**Crystals of space group P3m1: Debye temperature, Young's modulus and elastic constant C12**

For 13 crystals of space group P3m1, the Debye temperature, Young's modulus and elastic constant C12 were calculated with SevenNet-l3i5+D3(BJ) using SevenNet 0.13.0, and the results are collected in the table below.

\begin{tabular}{lrrr}
\hline
crystal & elastic Debye temperature (K) & Young's modulus (GPa) & C12 (GPa) \\
\hline
AlCuNCl & 463.52 & 125.1 & 107.1 \\
Be3Cd3Se5S & 193.23 & 36.0 & 40.8 \\
ZnHgS2 & 205.74 & 49.9 & 53.0 \\
GaAlN2 & 699.34 & 263.9 & 138.2 \\
LuYO3 & 331.52 & 117.5 & 155.8 \\
GaInP2 & 314.56 & 83.2 & 39.1 \\
GaInN2 & 436.57 & 166.5 & 111.7 \\
Cd3HgTe2Se2 & 135.04 & 27.9 & 38.8 \\
YAlN2 & 430.24 & 110.8 & 88.4 \\
GaAlAs2 & 292.16 & 73.1 & 52.0 \\
Al4SbAs3 & 300.37 & 69.7 & 47.0 \\
LaAgTeO & 144.25 & 28.5 & 59.7 \\
AlIn2As3 & 243.37 & 62.9 & 42.7 \\
\hline
\end{tabular}

At 263.9 GPa, the Young's modulus of GaAlN2 exceeds that of every other entry, and at 27.9 GPa, the Young's modulus of Cd3HgTe2Se2 is below all the rest. Crystals with a higher Young's modulus tend, on the whole, to have a higher Debye temperature as well. One departure from the trend involves LuYO3 and YAlN2. The Young's modulus is 117.5 GPa for LuYO3 and 110.8 GPa for YAlN2, whereas the Debye temperature is 331.52 K and 430.24 K respectively, so the Debye temperature of LuYO3 is lower despite its higher Young's modulus. A mean Young's modulus of 166.6 GPa is found for the 4 crystals that contain nitrogen, and one of 61.0 GPa for those that do not.